Data: Fermi velocity, mean nearest-neighbour distance, longitudinal speed of sound and elastic constant C12 of crystals of the CsCl type

For each of 10 crystals of the CsCl type, the table gives Fermi velocity, mean nearest-neighbour distance, longitudinal speed of sound and elastic constant C12. These are PBEsol results obtained with CP2K.

```
crystal,mean Fermi velocity (×10⁵ m/s),mean nearest-neighbour distance (Å),longitudinal speed of sound (km/s),C12 (GPa)
MgRh,5.4,2.70,5.355,99
MnRh,4.1,2.59,5.908,166
InPd,10.5,2.83,4.120,125
MnAu,6.7,2.75,3.747,125
LiSc,2.5,3.00,5.519,30
WMo,6.5,2.72,5.787,192
LiHg,12.3,2.83,2.619,33
TiTc,6.2,2.66,6.261,144
TiFe,4.2,2.53,7.151,111
TiRe,6.2,2.67,5.234,183
```

Longitudinal speed of sound: maximum 7.151 km/s (TiFe), minimum 2.619 km/s (LiHg). The table shows a tendency toward a smaller mean nearest-neighbour distance in crystals with a higher longitudinal speed of sound. LiSc and MnAu depart from this. The longitudinal speed of sound of LiSc is higher (5.519 km/s against 3.747 km/s), but its mean nearest-neighbour distance is larger (3.00 Å against 2.75 Å). The mean longitudinal speed of sound is 6.215 km/s among the 3 crystals that contain titanium and 4.722 km/s among the others.